Point defects in crystals that contain silicon, calculated substitution energy and change in volume per atom

We calculated the substitution energy and change in volume per atom of 16 point defects in crystals that contain silicon with r2SCAN, using the unnamed code. The results are collected in the table.

| crystal | crystal structure | defect | substitution energy (eV) | change in volume (%) |
|---|---|---|---|---|
| Nb2Si3C5 | P3m1 | N-doped, cell of 40 atoms | -1.9 | -0.42 |
| Si3Ge2SnC2 | P3m1 | N-doped, cell of 32 atoms | -1.4 | 2.19 |
| Si2GeC | P3m1 | B-doped, cell of 48 atoms | -1.1 | 0.95 |
| WSiGe | Amm2 | Ga-doped, cell of 24 atoms | -0.4 | -0.08 |
| ZnCu2SiTe4 | I-42m | V-doped, cell of 32 atoms | -0.4 | 0.56 |
| Nb5Si3 | P6_3/mcm | As-doped, cell of 32 atoms | 0.0 | 0.27 |
| Sc4Ir7Si6 | Im-3m | Hf-doped, cell of 34 atoms | 0.2 | 0.02 |
| Al7Si | P4/mmm | Hg-doped, cell of 64 atoms | 0.3 | 0.89 |
| Y5Si3 | P6_3/mcm | Hf-doped, cell of 32 atoms | 0.6 | -1.65 |
| NbSiC2 | P3m1 | Mo-doped, cell of 32 atoms | 0.9 | -0.86 |
| Si5Ge7Sn2 | Imm2 | B-doped, cell of 28 atoms | 1.2 | -3.05 |
| CoSi | P2_13 | V-doped, cell of 32 atoms | 1.2 | 2.08 |
| Si | Ia-3 | C-doped, cell of 64 atoms | 1.5 | -1.89 |
| NiSi | P2_13 | C-doped, cell of 32 atoms | 3.6 | -1.20 |
| ZnSiN2 | Pna2_1 | Ag-doped, cell of 32 atoms | 3.8 | 1.78 |
| ZrSiO4 | I4_1/a | In-doped, cell of 60 atoms | 6.6 | 2.40 |

The change in volume per atom was largest for In-doped ZrSiO4 (2.40 %) and smallest for B-doped Si5Ge7Sn2 (-3.05 %). In this table, the substitution energy and the change in volume per atom showed no clear relation to each other.

Defect energies are for neutral defects, with atoms exchanged with the pure elements.